This entry covers 13 crystals of space group P-1. Their formation energy, maximum atomic spin moment, density and mean nearest-neighbour distance come from PBE calculations run in VASP 6.6.1.

| crystal | formation energy (eV/atom) | max. spin moment of an atom (μB) | density (g/cm³) | mean nearest-neighbour distance (Å) |
|---|---|---|---|---|
| Ta2NbMoO8 | -2.427 | 1.58 | 7.9 | 2.028 |
| Hf2TiNbO8 | -3.146 | 0.46 | 7.2 | 2.027 |
| HfTiTaNbO8 | -2.923 | 0.68 | 7.3 | 2.027 |
| TaNb2VO8 | -2.576 | 2.07 | 6.4 | 2.023 |
| Y4Ti2MnCuO12 | -2.948 | 3.64 | 5.4 | 2.020 |
| TaNbV2O8 | -2.571 | 1.74 | 6.2 | 1.997 |
| Li2CuW2O8 | -1.961 | 0.60 | 6.5 | 1.888 |
| CaV4CuO12 | -2.269 | 0.59 | 3.3 | 1.764 |
| BaFe2P2O8 | -2.139 | 3.58 | 4.4 | 1.736 |
| V2HgP4O14 | -2.083 | 1.40 | 4.0 | 1.621 |
| V2CdP4O14 | -2.150 | 1.88 | 3.6 | 1.611 |
| V2ZnP4O14 | -2.131 | 1.89 | 3.4 | 1.600 |
| NiPdH4S2O10 | -1.059 | 1.65 | 3.3 | 1.382 |

In general, where the density is higher, the mean nearest-neighbour distance is larger too, with some exceptions. V2CdP4O14 and CaV4CuO12 go against this: V2CdP4O14 has a density of 3.6 g/cm³ and CaV4CuO12 one of 3.3 g/cm³, but the mean nearest-neighbour distance is 1.611 Å for V2CdP4O14 and 1.764 Å for CaV4CuO12, so that of V2CdP4O14 is smaller.